The table below lists the formation energy, net spin moment per atom and volume per atom of 8 crystals that contain oxygen, all calculated with LDA in SIESTA.

| crystal | formation energy (eV/atom) | net moment per atom (μB) | volume per atom (Å³) |
|---|---|---|---|
| ScCrO3 (R3c) | -3.23 | 0.00 | 9.955 |
| Sr2NbRuO6 (P4/mcc) | -2.94 | 0.04 | 12.132 |
| Hf2TiVO8 (Imm2) | -3.52 | 0.08 | 10.917 |
| Li4VO4 (I-4) | -2.33 | 0.11 | 11.938 |
| FeHgPd2O4 (C2/m) | -0.87 | 0.21 | 12.379 |
| KTiSeO (Pmm2) | -1.77 | 0.25 | 22.319 |
| VSnO2 (R-3m) | -1.98 | 0.46 | 13.081 |
| ZnCoO2 (R-3m) | -1.34 | 0.75 | 8.980 |

In general, the net spin moment per atom is larger where the formation energy is higher, with some exceptions. A case that does not fit is that of FeHgPd2O4 and VSnO2. The formation energy is -0.87 eV/atom for FeHgPd2O4 and -1.98 eV/atom for VSnO2, and the net spin moment per atom is 0.21 μB and 0.46 μB, so the crystal with the higher formation energy here has the smaller net spin moment per atom. Of all the entries, ScCrO3 shows the smallest net spin moment per atom and ZnCoO2 the largest, with values of 0.00 μB and 0.75 μB respectively.